# Table of density of states near the Fermi level and work function for films that contain copper

I ran r2SCAN+D3(BJ) calculations in VASP 6.6.1 on 6 films that contain copper to get their density of states near the Fermi level and work function. The table gives the results. Before these calculations I relaxed the structures with r2SCAN.

```
crystal,crystal structure,film,DOS within 0.2 eV of the Fermi level (states/eV per atom),work function (eV)
AlCuAg(100),I4mm,7.8 Å,0.30,4.1
Mg2Cu2SnSb(100),Pmn2_1,8.7 Å,0.36,4.3
Al2Cu(111),antifluorite,16.5 Å,0.40,4.4
Cu2GeSe3(010),Imm2,11.7 Å,0.10,4.8
Ga2Cu(001),P4/mmm,17.3 Å,0.36,4.8
Cu3Ge(100),Pmmn,10.4 Å,0.34,4.8
```

The density of states near the Fermi level ranges from 0.10 states/eV per atom for Cu2GeSe3(010) to 0.40 states/eV per atom for Al2Cu(111). I see no clear relation between the work function and the density of states near the Fermi level in this table.